Survey of point defects in crystals that contain oxygen: maximum gap near the Fermi level and change in volume per atom

The table lists the maximum gap near the Fermi level and change in volume per atom of 9 point defects in crystals that contain oxygen, all calculated with HISS+SOC in the unnamed plane-wave code.

```
crystal       crystal structure                      defect  max. gap near the Fermi level (eV)  change in volume (%)
MgBi2O6                P4_2/mnm                    12.5% As                                2.36                 −3.25
BaTiO3                      R3m  Mg-doped, cell of 45 atoms                                4.77                 −1.01
LaAsO4                   I4_1/a   P-doped, cell of 60 atoms                                7.46                 −0.66
Ta2O5                      Cmmm                    8.33% Bi                                4.37                  0.94
La2Zn2SbAsO2               P4mm  Cd-doped, cell of 32 atoms                                1.00                  1.08
Bi2TeO2                  I4/mmm                      25% Sb                                0.43                  1.63
ZnAl2O4                  spinel                    12.5% Se                                4.60                  1.86
BaMg2P2O8                   R-3                      25% As                                7.95                  2.08
Bi2SeO2                  I4/mmm                      20% Te                                0.98                  2.11
```

Of all entries, Bi2SeO2 with 20% Te shows the largest change in volume per atom and MgBi2O6 with 12.5% As the smallest change in volume per atom. Sorting by maximum gap near the Fermi level leaves the change in volume per atom without a recognisable pattern.